Calculations with r2SCAN in VASP gave the density of states near the Fermi level and defect formation energy of the 14 silver vacancies in crystals that contain silver listed here.

<table>
<tr><th>crystal</th><th>crystal structure</th><th>defect</th><th>DOS within 0.4 eV of the Fermi level (states/eV per atom)</th><th>defect formation energy (eV)</th></tr>
<tr><td>ZrAg</td><td>P4/nmm</td><td>Ag vacancy, cell of 31 atoms</td><td>0.547</td><td>1.040</td></tr>
<tr><td>InAg9AuSn</td><td>P4mm</td><td>Ag vacancy (next to 8 Ag and 4 Au), cell of 23 atoms</td><td>0.299</td><td>0.769</td></tr>
<tr><td>InAg6Sn</td><td>P4/mmm</td><td>Ag vacancy (site 1 of 2), cell of 31 atoms</td><td>0.327</td><td>0.495</td></tr>
<tr><td>ScAg</td><td>CsCl type</td><td>Ag vacancy, cell of 31 atoms</td><td>0.855</td><td>0.914</td></tr>
<tr><td>Ag4SnBi</td><td>F-43m</td><td>Ag vacancy, cell of 23 atoms</td><td>0.349</td><td>0.455</td></tr>
<tr><td>InAg3</td><td>P-3m1</td><td>Ag vacancy (next to 12 Ag), cell of 35 atoms</td><td>0.277</td><td>1.001</td></tr>
<tr><td>Ag2Te</td><td>P2_1/c</td><td>Ag vacancy (8-fold site), cell of 23 atoms</td><td>0.297</td><td>0.268</td></tr>
<tr><td>Cu3Ag3Sn2</td><td>Pm</td><td>Ag vacancy (site 2 of 3), cell of 31 atoms</td><td>0.271</td><td>0.172</td></tr>
<tr><td>CaAg</td><td>CsCl type</td><td>Ag vacancy, cell of 31 atoms</td><td>0.636</td><td>0.165</td></tr>
<tr><td>Li2AgSn</td><td>Heusler</td><td>Ag vacancy, cell of 31 atoms</td><td>0.308</td><td>0.558</td></tr>
<tr><td>Ta2Al5Ag</td><td>P4/mmm</td><td>Ag vacancy, cell of 31 atoms</td><td>0.525</td><td>0.662</td></tr>
<tr><td>Ag5Pb2O6</td><td>P-31m</td><td>Ag vacancy (6-fold site), cell of 25 atoms</td><td>0.068</td><td>0.540</td></tr>
<tr><td>AgAu7</td><td>Fm-3m</td><td>Ag vacancy, cell of 31 atoms</td><td>0.267</td><td>0.614</td></tr>
<tr><td>CdAg</td><td>CsCl type</td><td>Ag vacancy, cell of 31 atoms</td><td>0.279</td><td>0.354</td></tr>
</table>

The calculated defect formation energy was highest for the Ag vacancy in ZrAg (1.040 eV) and lowest for the Ag vacancy in CaAg (0.165 eV). The density of states near the Fermi level showed no clear dependence on defect formation energy across the table. Only neutral defects were considered, with energies for atoms exchanged with the pure elements.